The table below lists the distance to the site's neighbours and density of states near the Fermi level of 9 point defects in crystals that contain sulfur, calculated with PBEsol in VASP 6.6.1.

| crystal | crystal structure | defect | mean distance to neighbours (Å) | DOS within 0.4 eV of the Fermi level (states/eV per atom) |
|---|---|---|---|---|
| Nb2CS2 | – | 12.5% P, sheet | 2.54 | 0.282 |
| Co2NiS4 | spinel | Sb-doped, cell of 28 atoms | 2.47 | 0.484 |
| NbSeS | – | 25% Br, sheet | 2.67 | 0.531 |
| NiS2 | Pa-3 | 25% Sn | 2.69 | 0.680 |
| Cu3SbS4 | I-42m | Si-doped, cell of 32 atoms | 2.18 | 0.298 |
| InCo3BiS2 | R-3m | Ge-doped, cell of 28 atoms | 2.61 | 0.573 |
| Cu3AsS4 | P-43m | Ag-doped, cell of 32 atoms | 2.45 | 0.391 |
| Ta4SeS | P4mm | Te-doped, cell of 24 atoms | 2.90 | 0.551 |
| Al2CS | R3m | 25% P | 1.78 | 0.197 |

The distance to the site's neighbours mostly rises along with the density of states near the Fermi level. Ag-doped Cu3AsS4 does not fit this tendency. Its density of states near the Fermi level is higher than that of Nb2CS2 with 12.5% P (0.391 states/eV per atom against 0.282 states/eV per atom), yet its distance to the site's neighbours is smaller (2.45 Å against 2.54 Å). The largest distance to the site's neighbours belongs to Te-doped Ta4SeS, and the smallest to Al2CS with 25% P.